The table below lists mean nearest-neighbour distance and density for 7 crystals that contain platinum, all calculated with r2SCAN in the unnamed plane-wave code.

| crystal | mean nearest-neighbour distance (Å) | density (g/cm³) |
|---|---|---|
| Ni2PdPtSi2Ge2 (Pm) | 2.35 | 9.1 |
| Ni2Pt2Si3Ge (Pm) | 2.36 | 9.9 |
| Mn6NiPtN2 (P4/mmm) | 2.00 | 10.0 |
| Fe4Co3Pt (P4/mmm) | 2.47 | 10.2 |
| CrPd3Pt (Cm) | 2.73 | 12.7 |
| CaPt2 (cubic Laves) | 2.86 | 12.8 |
| TaAg2Pt2 (Cm) | 2.74 | 16.1 |

Of the crystals listed, CaPt2 has the largest mean nearest-neighbour distance, 2.86 Å, and Mn6NiPtN2 the smallest, 2.00 Å. Crystals with a larger mean nearest-neighbour distance tend to have a higher density as well. Against the trend, Ni2PdPtSi2Ge2 combines a larger mean nearest-neighbour distance than Mn6NiPtN2 (2.35 Å versus 2.00 Å) with a lower density (9.1 g/cm³ versus 10.0 g/cm³).